**Computed shear modulus and density of selected crystals that contain aluminium**

This section collects shear modulus and density for 16 crystals that contain aluminium. All values are my own PET-OMAD-S results from UPET 0.3.1.

| crystal | structure | shear modulus (GPa) | density (g/cm³) |
|---|---|---|---|
| Sc4Al3N7 | C2/m | 153.6 | 4.269 |
| Sc4AlInN6 | C2/m | 130.9 | 5.131 |
| Al2NiOs | P4/mmm | 110.2 | 9.944 |
| TiTa2Al9 | C2/m | 85.9 | 5.800 |
| AlInB2N4 | R3m | 63.7 | 4.935 |
| AlGa3B2P6 | Cm | 58.2 | 3.626 |
| Al8CuRuMo2 | Pmm2 | 55.0 | 4.519 |
| YAlIn2N4 | Pm | 48.6 | 5.721 |
| Al6AsP5 | C222 | 41.5 | 2.601 |
| Al3Cu | Cmmm | 39.4 | 4.087 |
| AlGa7As5P3 | Pm | 39.2 | 4.694 |
| Al3Cu | P4/mmm | 38.7 | 4.111 |
| Al5As3P2 | Cm | 37.9 | 3.203 |
| Ti4AlCu3 | I4/mmm | 33.6 | 5.996 |
| MgAl2In2CdS8 | Imm2 | 26.7 | 3.878 |
| AlGa2In3Sb6 | C222 | 23.2 | 5.439 |

I find the largest value of density for Al2NiOs, 9.944 g/cm³, and the smallest for Al6AsP5, 2.601 g/cm³. There is no evident tendency linking shear modulus and density among these entries.